**Computed volume per atom and maximum atomic spin moment for selected crystals that contain strontium**

The values in the table were not taken from experiment but calculated with PBE+U in VASP: they gave the volume per atom and maximum atomic spin moment of 12 crystals that contain strontium.

\begin{tabular}{lrrr}
\hline
crystal & structure & volume per atom (Å³) & max. spin moment of an atom (μB) \\
\hline
Sr3LiVO6 & R-3c & 13.6 & 0.00 \\
SrSc2NiO5 & I4/mcm & 11.7 & 1.69 \\
Sr2NiWO6 & I4/m & 12.8 & 1.80 \\
SrCa2Cr2O7 & Cmcm & 12.0 & 2.04 \\
SrCo3O4 & P1 & 12.3 & 2.62 \\
BaSr2Mn2O7 & I4/mmm & 13.2 & 3.28 \\
Sr2MnGa3O8 & P2\_1 & 15.0 & 3.79 \\
Sr3FeO4F & I4/mcm & 15.1 & 4.15 \\
SrLuFe2O5 & Pmma & 12.8 & 4.16 \\
SrNb2Fe2O9 & Aea2 & 14.5 & 4.21 \\
SrEu2Ni6As6 & Immm & 17.7 & 6.70 \\
Sr2EuWO6 & P2\_1/c & 15.3 & 6.70 \\
\hline
\end{tabular}

- The volume per atom was largest for SrEu2Ni6As6 and smallest for SrSc2NiO5, with values of 17.7 Å³ and 11.7 Å³.
- As a rule, though not without exceptions, the crystals with the larger maximum atomic spin moment were also those with the larger volume per atom.
- For SrCo3O4 compared with Sr3LiVO6, the tendency was reversed. The maximum atomic spin moment was 2.62 μB against 0.00 μB, while the volume per atom was 12.3 Å³ against 13.6 Å³, so SrCo3O4 had the larger maximum atomic spin moment and still the smaller volume per atom.

Calculations of this kind did not show whether all of these crystals can be made, and some of them exist only on paper.